The table lists the defect formation energy and outward shift of the neighbours of 16 carbon vacancies in crystals that contain carbon, calculated with PBE in VASP 6.6.1.

| crystal | crystal structure | defect | defect formation energy (eV) | mean outward shift of neighbours (Å) |
|---|---|---|---|---|
| Si8GeC3 | Cm | C vacancy (site 2 of 3), cell of 35 atoms | 0.9 | 0.55 |
| Si3C | P3m1 | C vacancy (site 1 of 2), cell of 31 atoms | 3.1 | 0.28 |
| Zr4MoC5 | R-3m | C vacancy (site 3 of 3), cell of 29 atoms | −0.7 | 0.19 |
| NbVC2 | R-3m | C vacancy, cell of 27 atoms | −0.3 | 0.13 |
| ZrTa5C6 | P-3m1 | C vacancy (site 2 of 3), cell of 35 atoms | 0.2 | 0.11 |
| ZrHfC2 | P4/mmm | C vacancy (next to 2 Hf and 4 Zr), cell of 31 atoms | 1.2 | 0.08 |
| Zr2CS | P6_3/mmc | C vacancy, cell of 31 atoms | 3.1 | 0.08 |
| Si7C | Amm2 | C vacancy, cell of 31 atoms | 1.0 | 0.07 |
| Ta4C3 | R3m | C vacancy (site 1 of 3), cell of 27 atoms | 1.9 | 0.02 |
| SiC | P3m1 | C vacancy (site 3 of 5), cell of 39 atoms | 3.5 | 0.01 |
| Si2GeC3 | P3m1 | C vacancy (next to 3 Ge and 1 Si), cell of 23 atoms | 2.4 | −0.01 |
| TiSiC2 | P3m1 | C vacancy (site 6 of 8), cell of 47 atoms | 1.1 | −0.03 |
| TiSi5C6 | P3m1 | C vacancy (site 5 of 6), cell of 47 atoms | 1.7 | −0.08 |
| Si4SnC5 | R3m | C vacancy (site 5 of 5), cell of 29 atoms | 0.0 | −0.10 |
| TaC | P6_3mc | C vacancy (site 1 of 2), cell of 31 atoms | 1.2 | −0.16 |
| LaC2 | I4/mmm | C vacancy, cell of 23 atoms | 0.9 | −0.30 |

The outward shift of the neighbours and the defect formation energy show no clear relation in this table. For the outward shift of the neighbours, the extremes are the C vacancy in Si8GeC3 at 0.55 Å and the C vacancy in LaC2 at −0.30 Å.